For 9 crystals that contain indium, the formation energy, density and volume per atom given here were calculated with PBEsol, using the unnamed plane-wave code. The mean atomic mass is included for comparison. It follows from the formula and was not calculated.

\begin{tabular}{lrrrrr}
\hline
crystal & structure & mean atomic mass (u) & formation energy (eV/atom) & density (g/cm³) & volume per atom (Å³) \\
\hline
InB2PN2 & Imm2 & 32.57 & -0.4971 & 3.289 & 16.445 \\
Al3Ga2InAs5P & Cm & 61.73 & -0.3527 & 4.428 & 23.149 \\
InTlTeS4 & I-4 & 82.15 & -0.2307 & 5.248 & 25.991 \\
CsIn & Fd-3m & 123.86 & -0.0215 & 5.577 & 36.881 \\
InSbTe4 & Cmmm & 124.50 & 0.1542 & 5.944 & 34.782 \\
In3SbAsN & P3m1 & 92.52 & 0.1699 & 6.053 & 25.384 \\
GaIn2N3 & P3m1 & 56.90 & -0.1278 & 6.702 & 14.098 \\
InCuAg2 & I4/mmm & 98.53 & 0.0083 & 9.967 & 16.414 \\
InAg4 & P-6m2 & 109.26 & 0.0337 & 10.132 & 17.906 \\
\hline
\end{tabular}

As a rule, though with some exceptions, the crystals with the higher mean atomic masses also have the higher formation energies. For CsIn (mean atomic mass 123.86 u, formation energy -0.0215 eV/atom) and In3SbAsN (mean atomic mass 92.52 u, formation energy 0.1699 eV/atom), the tendency fails: the higher mean atomic mass belongs to CsIn, yet its formation energy is lower. At 0.1699 eV/atom, the formation energy of In3SbAsN is the highest listed here. The lowest value, -0.4971 eV/atom, is that of InB2PN2.